# Elastic constant C44, elastic constant C33 and bulk modulus for a set of crystals of space group P4/mmm that contain copper

The table lists the elastic constant C44, elastic constant C33 and bulk modulus of 10 crystals of space group P4/mmm that contain copper, calculated with PET-OMat-S in UPET 0.3.1.

```
crystal     C44 (GPa)  C33 (GPa)  bulk modulus (GPa)
TiNbAl2Cu4         83        169               141.1
Al3NiCu2           87        152               132.3
Al3Ni4Cu          122        164               163.7
Al4CoNiCu2        106        162               137.6
CrCuTe2            12        128                63.4
Ti2CuW             44        196               142.8
Sc2Ga8Cu           34        120                71.7
Al3Cu2Rh           90        197               137.6
Ca2MnCuO6          58        257               135.4
Al4NiCu3           72        126               126.8
```

Crystals with a higher elastic constant C33 mostly have a higher bulk modulus as well. The trend fails for Ca2MnCuO6 against Al3Ni4Cu. With the higher elastic constant C33 (257 GPa against 164 GPa), Ca2MnCuO6 has the lower bulk modulus (135.4 GPa against 163.7 GPa).

CrCuTe2 and Al4NiCu3 have nearly the same elastic constant C33 (128 GPa, 126 GPa) but clearly different bulk moduli (63.4 GPa, 126.8 GPa). Of all entries, Al3Ni4Cu has the highest bulk modulus, at 163.7 GPa, while CrCuTe2 has the lowest, at 63.4 GPa.